### Computed formation energy, net spin moment per atom, density and mean nearest-neighbour distance of crystals of four elements

This table holds the formation energy, net spin moment per atom, density and mean nearest-neighbour distance that I calculated for 6 crystals of four elements. The calculations were done with r2SCAN in VASP.

```
crystal,structure,formation energy (eV/atom),net moment per atom (μB),density (g/cm³),mean nearest-neighbour distance (Å)
Ca2TiVO6,P4/mmm,-3.2204,0.1,4.1,2.063
HfTi2WO8,Imm2,-3.1149,0.2,7.2,1.980
RbV2BiO6,I-42m,-2.1246,0.2,7.1,2.070
TaIr2MoSi2,Pmn2_1,-0.7262,0.1,13.7,2.451
ZrNbV2N4,P4/mmm,-1.3903,0.5,6.8,2.156
NaLaRu2O6,P4/mmm,-1.9472,0.4,6.3,2.104
```

The mean nearest-neighbour distance and the formation energy tend to rise together: a larger mean nearest-neighbour distance usually comes with a higher formation energy. This does not hold for Ca2TiVO6 and HfTi2WO8. Although Ca2TiVO6 has the larger mean nearest-neighbour distance (2.063 Å against 1.980 Å), its formation energy of −3.2204 eV/atom is lower than that of HfTi2WO8, −3.1149 eV/atom. Although the mean nearest-neighbour distance of Ca2TiVO6 (2.063 Å) is close to that of RbV2BiO6 (2.070 Å), their formation energies differ clearly, at −3.2204 eV/atom and −2.1246 eV/atom. These calculations do not show whether all of these crystals can be made, and some of them exist only on paper.